The table reports net spin moment per atom and work function for 7 films with (110) faces. These values were not measured but calculated, with PBEsol in Quantum ESPRESSO 7.5.

| crystal | crystal structure | film | net moment per atom (μB) | work function (eV) |
|---|---|---|---|---|
| Co3IrRu(110) | I4mm | 3.7 Å | 1.10 | 5.05 |
| FePt(110) | P4/mmm | 9.5 Å | 1.70 | 5.02 |
| Fe2PdPt(110) | Pmmm | 8.7 Å | 1.69 | 5.01 |
| Co2Ni(110) | I4/mmm | 8.6 Å | 1.40 | 4.88 |
| Mn2PdPt(110) | Pmmm | 4.4 Å | 2.29 | 4.56 |
| MnFe2Ni2(110) | – | 8 Å, Mn at the surface | 2.09 | 4.34 |
| FeCoO2(110) | P4/mmm | 8.5 Å | 1.75 | 4.11 |

Values of the work function range from 4.11 eV for FeCoO2(110) to 5.05 eV for Co3IrRu(110). Crystals with a larger net spin moment per atom tend to have a smaller work function. One deviation is seen for FePt(110) compared with Co2Ni(110): the net spin moment per atom is larger for FePt(110) (1.70 μB) than for Co2Ni(110) (1.40 μB), whereas the work function of FePt(110) (5.02 eV) is larger than that of Co2Ni(110) (4.88 eV). Mn2PdPt(110) and FeCoO2(110) likewise run counter to the trend, since for Mn2PdPt(110) a larger net spin moment per atom (2.29 μB versus 1.75 μB) is accompanied by a larger work function (4.56 eV versus 4.11 eV).